### Calculated values of band gaps for crystals that contain copper

The following table reports calculated band gaps for 14 crystals that contain copper, obtained with mBJ in VASP 6.6.1. The structures entering the calculations were taken from an earlier relaxation with PBEsol. The column for the mean atomic mass contains values derived from the chemical formulae, not from the calculations.

| crystal | band gap (eV) | mean atomic mass (u) |
|---|---|---|
| NaNb2CuO6 (R3) | 0.5 | 36.8 |
| InCuW2O8 (C2/c) | 0.7 | 56.2 |
| HfCu2WO6 (R-3) | 0.6 | 58.5 |
| Li2CuSb (F-43m) | 0.8 | 49.8 |
| YGaCu2O4 (P-3m1) | 1.0 | 43.7 |
| TaCuO3 (R-3c) | 0.7 | 58.5 |
| Cu2ZnSnSe4 (I-42m) | 0.2 | 78.4 |
| CuRhO2 (R-3m) | 1.2 | 49.6 |
| ScAlCu2O4 (P-3m1) | 2.1 | 32.9 |
| AlGaCu2O4 (P-31m) | 1.8 | 36.0 |
| Na2CuAuO4 (Amm2) | 1.6 | 46.3 |
| Mg4GaCuO6 (P2/m) | 0.9 | 27.2 |
| Cu3TeS3Cl (R3m) | 1.0 | 56.2 |
| MgCu2GeTe4 (I-4) | 0.3 | 91.8 |

Of all entries, the band gap is largest for ScAlCu2O4, at 2.1 eV, and smallest for Cu2ZnSnSe4, at 0.2 eV. In general, the mean atomic mass decreases as the band gap increases, so that a larger band gap mostly goes with a lower mean atomic mass. This trend is not without exceptions. Cu3TeS3Cl has a larger band gap than NaNb2CuO6 (1.0 eV against 0.5 eV), yet its mean atomic mass is higher (56.2 u against 36.8 u). The 10 crystals that contain oxygen have a mean band gap of 1.1 eV, compared with 0.6 eV for the remaining crystals.